The table lists the density of states near the Fermi level and maximum atomic spin moment of 15 films with (101) faces. All values were calculated with PBEsol in VASP 6.6.1.

| crystal | crystal structure | film | DOS within 0.2 eV of the Fermi level (states/eV per atom) | max. spin moment of an atom (μB) |
|---|---|---|---|---|
| CsFe2As2(101) | I4/mmm | 7.2 Å | 0.84 | 2.17 |
| Co10B3P2(101) | – | 8 Å, P at the surface | 1.02 | 1.10 |
| FeNi(101) | P4/mmm | 8.1 Å | 0.91 | 2.76 |
| LaMn2Ge2(101) | I4/mmm | 7.5 Å | 0.78 | 2.92 |
| FeBi2(101) | I4/mcm | 8.7 Å | 0.96 | 2.50 |
| FeGe2(101) | I4/mcm | 5.6 Å | 0.71 | 1.50 |
| MnPt(101) | P4/mmm | 8.9 Å | 0.58 | 3.92 |
| CaCo2As2(101) | – | 11 Å, As at the surface | 0.71 | 0.21 |
| TlNi2SO(101) | – | 7 Å, O at the surface | 0.94 | 0.28 |
| BaFe2As2(101) | I4/mmm | 3.7 Å | 0.76 | 2.13 |
| Al2Fe3Ni5(101) | – | 10 Å, Al at the surface | 0.72 | 2.49 |
| FeSn2(101) | I4/mcm | 6.1 Å | 0.81 | 2.08 |
| SrCo2P2(101) | I4/mmm | 10.6 Å | 0.63 | 0.00 |
| Ca3Co6Sb2As4(101) | – | 11 Å, Sb at the surface | 0.82 | 0.14 |
| Nb3V2Rh5(101) | – | 11 Å, V at the surface | 1.01 | 1.32 |

There is no clear tendency linking the density of states near the Fermi level to the maximum atomic spin moment here. The largest maximum atomic spin moment in the table is that of MnPt(101). The smallest is that of SrCo2P2(101).